Computed band gaps of crystals of three elements

We calculated the band gaps of 20 crystals of three elements. The method was HSE06, and the program was Quantum ESPRESSO. The results are in the table. We did not relax the structures here. That had been done earlier with r2SCAN. The mean atomic mass came from the formula alone, not from the calculations.

\begin{tabular}{lrrr}
\hline
crystal & structure & band gap (eV) & mean atomic mass (u) \\
\hline
RbMgF3 & cubic perovskite & 9.528 & 33.35 \\
CsCaF3 & cubic perovskite & 9.100 & 46.00 \\
MgHfO3 & R3c & 6.920 & 50.16 \\
Si2N2O & Cmc2\_1 & 6.578 & 20.04 \\
Y2Si2O7 & C2/m & 6.538 & 31.45 \\
NaNbO3 & R-3 & 5.658 & 32.78 \\
LiTaO3 & R3c & 4.917 & 47.18 \\
ScTaO4 & Cmmm & 3.733 & 48.32 \\
AgPN2 & I-42d & 3.403 & 41.71 \\
RbS3Br & R3m & 2.773 & 52.31 \\
BaCu2O2 & I4\_1/amd & 2.727 & 59.28 \\
ZnCd3S4 & P-43m & 2.148 & 66.36 \\
ZnHgS2 & P-4m2 & 1.393 & 82.52 \\
Mn3MoO6 & R-3 & 1.207 & 35.68 \\
TiAlAu & half-Heusler & 1.108 & 90.61 \\
VIrSi & half-Heusler & 1.077 & 90.42 \\
CsCdP & P4/nmm & 0.944 & 92.10 \\
YSc2N3 & P2/m & 0.928 & 36.81 \\
ZnHg3S4 & P-43m & 0.862 & 99.42 \\
CsRbAu2 & P4/mmm & 0.498 & 153.08 \\
\hline
\end{tabular}

We saw a tendency in the table. Where the band gap was larger, the mean atomic mass was mostly lower. Compare BaCu2O2 with YSc2N3. The band gap of BaCu2O2 was 2.727 eV, that of YSc2N3 was 0.928 eV. The mean atomic mass came to 59.28 u and 36.81 u. So the mean atomic mass of BaCu2O2 was higher, against the tendency. Likewise, MgHfO3 did not follow the pattern when set against Mn3MoO6. Its band gap was larger: 6.920 eV compared with 1.207 eV. Its mean atomic mass was nevertheless higher: 50.16 u compared with 35.68 u. Of all the crystals, RbMgF3 reached the largest band gap: 9.528 eV. CsRbAu2 had the smallest band gap: 0.498 eV. The band gap was almost equal for CsCdP (0.944 eV) and YSc2N3 (0.928 eV). The mean atomic mass was not: 92.10 u and 36.81 u.